For 8 films that contain phosphorus, the work function, density of states near the Fermi level and mean nearest-neighbour distance below were calculated with LDA in GPAW.

\begin{tabular}{lrrrrr}
\hline
crystal & crystal structure & film & work function (eV) & DOS within 0.2 eV of the Fermi level (states/eV per atom) & mean nearest-neighbour distance (Å) \\
\hline
Nb2AsP(100) & Imm2 & 8.4 Å & 4.84 & 0.695 & 2.4626 \\
MoP(11-20) & WC type & 9.6 Å & 4.78 & 0.916 & 2.3913 \\
Mo3AsP2(10-10) & – & 8 Å, As at the surface & 4.90 & 0.613 & 2.3769 \\
Mn3P2Te(100) & – & 8 Å, Te at the surface & 4.69 & 0.867 & 2.3011 \\
Mo3P2C(10-10) & – & 8 Å, C at the surface & 4.54 & 0.643 & 2.2663 \\
MnP(100) & – & 8 Å, P at the surface & 5.16 & 1.011 & 2.2200 \\
Mn3BP2(100) & – & 8 Å, B at the surface & 5.44 & 1.022 & 2.1143 \\
B5Sb2P3(110) & – & 8 Å, Sb at the surface & 4.41 & 0.255 & 1.9440 \\
\hline
\end{tabular}

Where the density of states near the Fermi level is higher, the work function is mostly larger as well. One exception: Mn3P2Te(100) has a higher density of states near the Fermi level than Mo3AsP2(10-10) (0.867 states/eV per atom against 0.613 states/eV per atom), while its work function is smaller (4.69 eV against 4.90 eV).